### Computed mean nearest-neighbour distance and density for a set of crystals that contain molybdenum

The mean nearest-neighbour distance and density given below for 9 crystals that contain molybdenum were obtained from PBE calculations performed with VASP.

| crystal | structure | mean nearest-neighbour distance (Å) | density (g/cm³) |
|---|---|---|---|
| TaMo5 | P4/mmm | 2.75 | 11.306 |
| InMo3Se3 | P6_3/m | 2.75 | 6.557 |
| Rh3Mo | P6_3/mmc | 2.70 | 11.755 |
| Ta2WMoSi8 | Cmm2 | 2.64 | 8.446 |
| TaW2MoSi8 | P2/m | 2.63 | 8.647 |
| WMoAsP | Pmm2 | 2.50 | 10.341 |
| Li2Cu2MoS4 | I-42m | 2.35 | 3.606 |
| Mo3B2 | P4/mbm | 2.20 | 8.949 |
| TaMoN2 | P-6 | 2.07 | 11.240 |

No clear relation between the density and the mean nearest-neighbour distance is apparent in this table. With a density of 11.306 g/cm³ for TaMo5 and 11.240 g/cm³ for TaMoN2, the two crystals are almost equal in this respect, but the mean nearest-neighbour distance is 2.75 Å for TaMo5 and 2.07 Å for TaMoN2.